Crystals with the cubic perovskite structure compared by band gaps

Calculated values of band gaps are tabulated for 15 crystals with the cubic perovskite structure. The method is G0W0@PBE and the program VASP 6.6.1. Before these calculations, the structures were relaxed with PBEsol. Unlike the other columns, the mean atomic mass comes directly from the formula.

```
crystal	band gap (eV)	mean atomic mass (u)
RbSnI3	0.8	117
CsSnI3	0.8	126
CsGeBr3	0.9	89
SrHfS3	1.1	72
CsCdBr3	1.9	97
MgTiO3	2.5	24
CsHgF3	2.5	78
RbPbBr3	2.6	106
CsPbF3	4.4	79
KCdF3	6.1	42
RbCdF3	6.1	51
BaLiCl3	6.5	50
RbZnF3	7.4	42
KCaF3	9.9	27
NaMgF3	10.4	21
```

There is a general tendency for the mean atomic mass to decrease as the band gap increases. Compare RbPbBr3 with SrHfS3: the band gap is 2.6 eV and 1.1 eV respectively, so RbPbBr3 has the larger band gap, yet its mean atomic mass is higher (106 u against 72 u). The tendency also fails for RbCdF3 and MgTiO3. Although RbCdF3 has the larger band gap of the two (6.1 eV, against 2.5 eV for MgTiO3), its mean atomic mass is higher: 51 u as opposed to 24 u.